Calculations with AM05 in SIESTA 5.4.2 gave the work function, net spin moment per atom and density of states near the Fermi level of 9 films with (010) faces, which are listed in the table. The structures used here had first been relaxed with PBEsol.

| crystal | crystal structure | film | work function (eV) | net moment per atom (μB) | DOS within 0.2 eV of the Fermi level (states/eV per atom) |
|---|---|---|---|---|---|
| TiVO4(010) | Cmmm | 6.5 Å | 5.0 | 0.2 | 0.313 |
| CoNi2Si3(010) | – | 10 Å, Co at the surface | 4.7 | 0.0 | 0.425 |
| FeCo(010) | P2_1/m | 9.9 Å | 4.7 | 2.2 | 0.996 |
| Fe2Co(010) | Fmmm | 9.9 Å | 4.6 | 2.3 | 0.871 |
| Fe5Ni(010) | Cmmm | 7.8 Å | 4.6 | 2.2 | 1.073 |
| Fe3CoNiPd(010) | Amm2 | 3.6 Å | 4.3 | 1.9 | 1.114 |
| Mn2AsP(010) | Pmc2_1 | 5.9 Å | 3.4 | 1.0 | 0.846 |
| HfTaCrN3(010) | Imm2 | 8.7 Å | 2.8 | 0.3 | 0.287 |
| Zr2VCN2(010) | Imm2 | 6.7 Å | 2.8 | 0.0 | 0.336 |

Averaged over the 4 crystals that contain iron, the net spin moment per atom was 2.1 μB. For the remaining crystals the mean was 0.3 μB. A higher density of states near the Fermi level tended to go with a larger net spin moment per atom in this table. An example that did not follow was Fe3CoNiPd(010) against Fe2Co(010). The density of states near the Fermi level was 1.114 states/eV per atom for Fe3CoNiPd(010) and 0.871 states/eV per atom for Fe2Co(010), yet the net spin moment per atom of Fe3CoNiPd(010) (1.9 μB) was smaller than that of Fe2Co(010) (2.3 μB).